# Calculated maximum atomic spin moment and formation energy for crystals that contain manganese

The table below gives the maximum atomic spin moment and formation energy of 13 crystals that contain manganese, calculated with PBE in GPAW 26.7.0. Unlike the other columns, the mean atomic mass needs no calculation, since the formula alone fixes it.

| crystal | structure | max. spin moment of an atom (μB) | mean atomic mass (u) | formation energy (eV/atom) |
|---|---|---|---|---|
| SrCaMn2O6 | P4/mmm | 2.601 | 33.36 | -2.18 |
| TaMnO4 | C2/m | 3.567 | 49.98 | -2.29 |
| MnFe4Ni3Pt2 | P4mm | 3.328 | 84.46 | -0.09 |
| LaMn2Ge2C | P4/mmm | 0.650 | 67.68 | -0.36 |
| BaMnPbSb | Imm2 | 3.673 | 130.31 | -0.29 |
| Li3Mn | P4/mmm | 3.763 | 18.94 | 0.28 |
| SrMnS3 | P6_3mc | 2.724 | 47.75 | -1.11 |
| TiMn2SnO6 | R3 | 4.288 | 37.24 | -1.90 |
| Mn4Bi3As | P-6m2 | 3.409 | 115.20 | 0.16 |
| CsMnI3 | P6_3/mmc | 4.224 | 113.71 | -1.04 |
| MnGa | P4/mmm | 2.473 | 62.33 | -0.13 |
| TiMnO3 | R-3 | 4.211 | 30.16 | -2.37 |
| MnCd4Te5 | Imm2 | 4.136 | 114.26 | -0.39 |

- For this set of crystals, maximum atomic spin moment and formation energy appear to be unrelated.
- With 4.224 μB and 4.211 μB, CsMnI3 and TiMnO3 are almost equal in maximum atomic spin moment, yet the formation energy is -1.04 eV/atom for CsMnI3 and -2.37 eV/atom for TiMnO3.
- Of all the crystals listed, TiMn2SnO6 has the largest maximum atomic spin moment (4.288 μB) and LaMn2Ge2C the smallest (0.650 μB).